The table lists Young's modulus, volume per atom, elastic constant C12 and elastic constant C11 for 11 crystals of three elements. All values were calculated with MACE-MPA-0 in MACE 0.3.16.

| crystal | structure | Young's modulus (GPa) | volume per atom (Å³) | C12 (GPa) | C11 (GPa) |
|---|---|---|---|---|---|
| Al2CS | P3m1 | 142 | 15.66 | 96.0 | 234.5 |
| Ta5SiC6 | P31m | 172 | 12.59 | 213.6 | 272.6 |
| CaGeO3 | cubic perovskite | 279 | 10.86 | 93.4 | 276.6 |
| Ni3Ag3Sn2 | P4mm | 77 | 16.15 | 71.6 | 129.6 |
| YScN2 | I4_1/amd | 315 | 13.22 | 96.8 | 362.4 |
| NbAl5Co4 | P4/mmm | 261 | 12.56 | 130.3 | 294.0 |
| Mg2AgAu | Heusler | 69 | 18.10 | 58.5 | 81.3 |
| Hf2VN3 | I4/mmm | 305 | 10.96 | 181.8 | 437.8 |
| LaSi2Ge2 | P-3m1 | 42 | 21.84 | 68.2 | 76.2 |
| Ga2Cu3Ag3 | P-6m2 | 76 | 15.25 | 78.1 | 128.7 |
| CdCN2 | R-3m | 64 | 13.75 | 62.4 | 102.0 |

The elastic constant C11 and the volume per atom tend to move in opposite directions in this table. Al2CS and CdCN2 go against this tendency. Al2CS has the higher elastic constant C11 of the two (234.5 GPa against 102.0 GPa). Yet its volume per atom is larger: 15.66 Å³ against 13.75 Å³. Of all crystals listed, LaSi2Ge2 has the largest volume per atom (21.84 Å³) and CaGeO3 the smallest (10.86 Å³).